**Effective hole mass and band gap of crystals of space group Imm2**

So what's in the table: 8 crystals of space group Imm2, with effective hole mass and band gap for each, worked out using r2SCAN in VASP 6.6.1. For the structures, we started from ones relaxed with PBEsol.

| crystal | hole mass (mₑ) | band gap (eV) |
|---|---|---|
| ScAlInN3 | 0.5 | 2.4 |
| Al3AsP2 | 0.3 | 1.8 |
| AlGa4In2P7 | 0.3 | 1.6 |
| AlGaInAs3 | 0.1 | 1.0 |
| Si3Ge2Sn | 0.1 | 0.5 |
| Ga3In2As3P2 | 0.1 | 0.8 |
| Si3Ge7 | 0.1 | 0.7 |
| AlGa4In2Sb7 | 0.1 | 0.4 |

ScAlInN3 has the largest band gap here, 2.4 eV. At the other end is AlGa4In2Sb7, with 0.4 eV. In most cases, a crystal with a larger band gap also has a larger effective hole mass. Averaged over the 5 crystals that contain aluminium, band gap comes to 1.4 eV. For all the others it's 0.7 eV.